Results for crystals that contain vanadium: net spin moment per atom and shear modulus

Each of the 6 crystals that contain vanadium in the table was calculated with PBEsol in VASP 6.6.1, and the table gives the resulting net spin moment per atom and shear modulus.

<table>
<tr><th>crystal</th><th>net moment per atom (μB)</th><th>shear modulus (GPa)</th></tr>
<tr><td>TiVCN (P3m1)</td><td>0.15</td><td>154.25</td></tr>
<tr><td>VAlCo2 (Heusler)</td><td>0.50</td><td>109.10</td></tr>
<tr><td>LaVBN (P4/nmm)</td><td>0.10</td><td>67.63</td></tr>
<tr><td>TaVO4 (I-4m2)</td><td>0.32</td><td>52.52</td></tr>
<tr><td>VAg3 (P4/mmm)</td><td>0.00</td><td>42.11</td></tr>
<tr><td>Cs2VPbBr6 (Fm-3m)</td><td>0.30</td><td>12.42</td></tr>
</table>

The largest net spin moment per atom in the table belongs to VAlCo2 (0.50 μB), the smallest to VAg3 (0.00 μB). In this table, shear modulus and net spin moment per atom show no clear relation to each other.